This table contains calculated values of maximum zone-centre phonon frequency without LO shift and electron mean free path at 300 K for 6 crystals that contain tantalum. All calculations were done in the unnamed plane-wave code using r2SCAN.

```
crystal  structure  max. phonon at Γ, no LO shift (cm⁻¹)  electron mean free path at 300 K (nm)
TaNbC2       P-3m1                                 618.7                                    4.0
TiTaW2      P4/mmm                                 268.4                                    4.1
Ta2RuW      P4/mmm                                 214.5                                   20.5
TaW7         Im-3m                                 227.4                                   24.5
TaNbCN        P3m1                                 676.2                                    2.4
TaAlCo2     P4/mmm                                 357.9                                    9.6
```

The maximum zone-centre phonon frequency without LO shift and the electron mean free path at 300 K tend to change in opposite directions: crystals with a higher maximum zone-centre phonon frequency without LO shift mostly have a shorter electron mean free path at 300 K. This does not hold for TaW7 and Ta2RuW: TaW7 has the higher maximum zone-centre phonon frequency without LO shift of the two, 227.4 cm⁻¹ compared with 214.5 cm⁻¹, while its electron mean free path at 300 K of 24.5 nm is longer than the 20.5 nm of Ta2RuW.